### Defect formation energy and maximum shift of a host atom calculated for sulfur vacancies

Using UPET with PET-OMat-S, we computed the defect formation energy and maximum shift of a host atom of 10 sulfur vacancies, and the table reports the results.

| crystal | crystal structure | defect | defect formation energy (eV) | max. shift of a host atom (Å) |
|---|---|---|---|---|
| WSeS | – | S vacancy, sheet, cell of 35 atoms | 3.28 | 0.08 |
| SnSeS | I4_1md | S vacancy, cell of 23 atoms | 1.21 | 0.46 |
| ScAlCS | Pmm2 | S vacancy, cell of 31 atoms | 3.68 | 0.26 |
| Li2S | antifluorite | S vacancy, cell of 47 atoms | 4.89 | 0.04 |
| Mn2AsPS6 | – | S vacancy (next to 1 P), sheet, cell of 29 atoms | 0.96 | 0.37 |
| ReMoTe2S2 | Imm2 | S vacancy (next to 2 Mo and 1 Re), cell of 23 atoms | 3.81 | 0.06 |
| ZnCd6S7 | R3 | S vacancy (site 3 of 3), cell of 27 atoms | 2.69 | 0.59 |
| AlPS4 | I-4 | S vacancy, cell of 29 atoms | 1.63 | 0.63 |
| MgZn2CdS4 | Amm2 | S vacancy (next to 2 Mg and 2 Zn), cell of 31 atoms | 4.02 | 0.30 |
| Hf3SnSe2S6 | – | S vacancy (next to 2 Hf and 1 Sn), sheet, cell of 35 atoms | 1.40 | 0.52 |

Of all entries, the S vacancy in Li2S shows the highest defect formation energy and the S vacancy in Mn2AsPS6 the lowest, at 4.89 eV and 0.96 eV respectively. The defect formation energy and the maximum shift of a host atom broadly move in opposite directions: a higher defect formation energy usually goes with a smaller maximum shift of a host atom. Compared with the S vacancy in Mn2AsPS6, the S vacancy in ZnCd6S7 has a higher defect formation energy (2.69 eV versus 0.96 eV) but a maximum shift of a host atom that is larger (0.59 Å versus 0.37 Å), contrary to the general tendency. Only neutral defects are considered, and the pure elements serve as the source and sink for the exchanged atoms.